# Calculated Young's modulus, elastic constant C44 and bulk modulus of crystals that contain barium

For 10 crystals that contain barium, the Young's modulus, elastic constant C44 and bulk modulus were calculated with MACE-MPA-0, using MACE. The results are collected in the following table.

| crystal | structure | Young's modulus (GPa) | C44 (GPa) | bulk modulus (GPa) |
|---|---|---|---|---|
| Ba2LaSbO6 | R-3 | 115 | 48.5 | 115.8 |
| BaCaNb2O6 | Fm-3m | 182 | 47.4 | 169.8 |
| BaNb2O6 | P-31m | 91 | 29.9 | 82.5 |
| PaBa2NdO6 | Fm-3m | 129 | 36.7 | 114.0 |
| Ba2La2CuO6 | I4/mmm | 112 | 37.7 | 93.4 |
| Ba2ZnHgO4 | P4/mmm | 62 | 14.5 | 54.8 |
| BaBe3O4 | P-62c | 173 | 47.5 | 126.2 |
| Ba3CaAs2O | P4/mmm | 29 | 4.3 | 27.8 |
| BaMgS2 | R-3m | 54 | 28.8 | 52.5 |
| Ba3HfSnO7 | I4mm | 162 | 53.2 | 117.7 |

As a tendency, the Young's modulus increased along with the bulk modulus across the table. One exception was Ba2LaSbO6: its bulk modulus was higher than that of PaBa2NdO6 (115.8 GPa against 114.0 GPa), yet its Young's modulus, 115 GPa, was lower than the 129 GPa of PaBa2NdO6. Of all the crystals listed, BaCaNb2O6 had the highest bulk modulus and Ba3CaAs2O the lowest.